## Crystals of space group P3m1: band gaps

Below are band gaps of 11 crystals of space group P3m1. We calculated them with VASP 6.6.1 at the G0W0@PBE level. We did not relax the structures again here. They had already been relaxed with PBEsol. Mean atomic masses were not calculated. They were taken from the formulas.

| crystal | band gap (eV) | mean atomic mass (u) |
|---|---|---|
| ZnHgS2 | 1.09 | 83 |
| B2AsP | 1.64 | 32 |
| Al6As5P | 2.02 | 47 |
| MgCdTe2 | 2.25 | 98 |
| MgCdSe2 | 2.42 | 74 |
| Ca2SbI | 2.70 | 82 |
| MgCdS2 | 3.18 | 50 |
| LaAlO3 | 3.72 | 43 |
| Mg3Se2S | 4.23 | 44 |
| CsKHfF6 | 10.62 | 52 |
| CsRbHfF6 | 10.72 | 57 |

In these crystals, mean atomic mass and band gap do not appear to be related in any clear way. The band gap ranges from 1.09 eV for ZnHgS2 to 10.72 eV for CsRbHfF6.